**Calculated band gaps of crystals that contain magnesium**

The table below lists the calculated band gaps of 10 crystals that contain magnesium, obtained with PBE in VASP. Keep in mind that the mean atomic mass follows from the formula alone.

| crystal | structure | mean atomic mass (u) | band gap (eV) |
|---|---|---|---|
| MgH2 | Pbcn | 9 | 3.64 |
| Mg3CdTe4 | P-43m | 87 | 1.80 |
| Mg3CdSe2O2 | P-4m2 | 47 | 1.10 |
| MgBe2S3 | P-4m2 | 23 | 1.03 |
| MgSn2O3 | R-3m | 52 | 0.32 |
| MgCd2Se3 | P-3m1 | 81 | 0.17 |
| NaMg6Sb | Amm2 | 36 | 0.00 |
| Mg2SO | P6/mmm | 24 | 0.00 |
| Mg3Te | Cu3Au type | 50 | 0.00 |
| Pr3MgH2 | I4/mmm | 75 | 0.00 |

Within this table, mean atomic mass and band gap show no clear relation.